### Table of elastic constant C13 and lattice parameter a for crystals of space group P4/mmm that contain sulfur

Calculated values of elastic constant C13 and lattice parameter a for 6 crystals of space group P4/mmm that contain sulfur follow. Method: PBE. Program: GPAW.

```
crystal    C13 (GPa)  a (Å)
Sn2TeS             8   4.35
Ge2SeS             9   3.92
Ba3ZnP2S          11   4.66
Na4Mg2CS2         13   4.66
YPbPS             21   4.11
TiPbSO2           39   3.97
```

The elastic constant C13 shows no clear dependence on the lattice parameter a in these data. The elastic constant C13 ranges from 8 GPa for Sn2TeS to 39 GPa for TiPbSO2.